The following 8 films with (001) faces that contain carbon are listed with their surface energy and mean nearest-neighbour distance, as calculated with MACE-MPA-0 in the program MACE.

```
crystal,crystal structure,film,surface energy (J/m²),mean nearest-neighbour distance (Å)
YC2(001),I4/mmm,9.2 Å,1.48,1.6759
NbC(001),rock salt,11.2 Å,1.56,2.1814
Ta2NbC3(001),Cmcm,8.9 Å,1.80,2.1594
PaC2(001),I4/mmm,15.2 Å,1.87,1.6853
ZrC(001),rock salt,11.7 Å,2.08,2.3148
HfTa2C3(001),I4/mmm,20.2 Å,2.10,2.2049
Ti2C(001),Fd-3m,8.5 Å,2.15,2.0788
Co2C(001),Pnnm,11.4 Å,2.40,1.8721
```

There is no obvious connection here between the surface energy and the mean nearest-neighbour distance. Of the crystals in the table, ZrC(001) has the largest mean nearest-neighbour distance at 2.3148 Å, and YC2(001) has the smallest, at 1.6759 Å.